In this section I turn to 9 films that contain gallium. Their surface energy and electron affinity, as listed below, come from calculations with r2SCAN that I carried out in the unnamed code.

| crystal | crystal structure | film | surface energy (J/m²) | electron affinity (eV) |
|---|---|---|---|---|
| AlGaO3(11-20) | R-3 | 7.4 Å | 1.9 | 4.3 |
| MgGaInO4(11-20) | R3m | 6.7 Å | 1.3 | 3.9 |
| AlGa2In3P6(100) | C2 | 6.0 Å | 0.8 | 4.7 |
| Ga2AsP(11-20) | R3m | 7.8 Å | 0.8 | 4.0 |
| AlGa4As5(11-20) | R3m | 4.0 Å | 0.6 | 3.6 |
| Al2Ga2InSb5(11-20) | R3m | 6.6 Å | 0.6 | 4.6 |
| AlGaBi2(11-20) | P3m1 | 8.9 Å | 0.4 | 3.7 |
| SrAlGaSe4(101) | P4/nbm | 4.8 Å | 0.3 | 3.1 |
| SrAlGaS4(100) | P4/nbm | 11.0 Å | 0.3 | 3.4 |

I find that electron affinity and surface energy tend to rise together: where the electron affinity is larger, the surface energy is usually higher as well. A counterexample: Al2Ga2InSb5(11-20) (electron affinity 4.6 eV, surface energy 0.6 J/m²) and MgGaInO4(11-20) (electron affinity 3.9 eV, surface energy 1.3 J/m²). The electron affinity of Al2Ga2InSb5(11-20) is larger, yet its surface energy is lower.